Crystals that contain oxygen: minimum direct gap and mean nearest-neighbour distance

The minimum direct gap and mean nearest-neighbour distance given here for 10 crystals that contain oxygen are computed values. They come from PBE+U calculations carried out with SIESTA 5.4.2. The mean atomic mass is derived from the formula of each crystal. It is not an output of the calculations.

```
crystal            structure  minimum direct gap (eV)  mean nearest-neighbour distance (Å)  mean atomic mass (u)
Ba2CuBrO2               R-3m                    3.015                               2.3510                    75
CuPb2BrO2               R-3m                    2.063                               2.2895                    98
MgTiO3      cubic perovskite                    2.199                               2.0912                    24
Ti2SnPb3O9              Cmm2                    2.128                               2.0798                    65
Li2TaNbO6                 R3                    3.420                               1.9455                    38
TiO2                    Pbcn                    2.731                               1.9302                    27
InAgW2O8                  P2                    1.402                               1.9271                    60
SnSiO4                 F-43m                    2.265                               1.6866                    35
Li2PdP2O7               Imma                    0.893                               1.6676                    25
SiCO4                  F-43m                    5.776                               1.4191                    17
```

Of all crystals listed, Ba2CuBrO2 has the largest mean nearest-neighbour distance (2.3510 Å). SiCO4 has the smallest mean nearest-neighbour distance (1.4191 Å). The mean atomic mass generally increases with the mean nearest-neighbour distance. This holds for most, though not necessarily all, of the crystals. The trend does not hold for MgTiO3 and InAgW2O8. MgTiO3 has a larger mean nearest-neighbour distance than InAgW2O8 (2.0912 Å and 1.9271 Å). Its mean atomic mass of 24 u is still lower than the 60 u of InAgW2O8. TiO2 and InAgW2O8 are almost equal in mean nearest-neighbour distance. They are far apart in mean atomic mass: 27 u against 60 u. Their values of mean nearest-neighbour distance are 1.9302 Å and 1.9271 Å.